## Calculated substitution energy, distance to the site's neighbours and change in volume per atom of manganese-doped crystals

For 7 manganese-doped crystals, the substitution energy, distance to the site's neighbours and change in volume per atom given below were calculated with PBEsol using VASP.

\begin{tabular}{lrrrrr}
\hline
crystal & crystal structure & defect & substitution energy (eV) & mean distance to neighbours (Å) & change in volume (\%) \\
\hline
HfZn2 & cubic Laves & Mn-doped, cell of 24 atoms & 1.0 & 2.9520 & -2.8 \\
HfTa2C3 & I4/mmm & Mn-doped, cell of 30 atoms & 3.4 & 2.1832 & -2.0 \\
ZrMo2 & cubic Laves & Mn-doped, cell of 24 atoms & 0.1 & 2.5963 & -1.3 \\
ScTaFe2 & Heusler & Mn-doped, cell of 32 atoms & 0.2 & 2.6178 & 0.1 \\
TaAlFe2 & Heusler & Mn-doped, cell of 32 atoms & 0.5 & 2.5295 & 0.1 \\
CuI & wurtzite & Mn-doped, cell of 36 atoms & 1.5 & 2.6554 & 0.9 \\
LaCoCuSi2 & I-4m2 & Mn-doped, cell of 25 atoms & 0.5 & 2.4504 & 1.0 \\
\hline
\end{tabular}

The distance to the site's neighbours does not follow the change in volume per atom in any evident manner here. The change in volume per atom is largest for Mn-doped LaCoCuSi2, with 1.0 %, and smallest for Mn-doped HfZn2, with -2.8 %.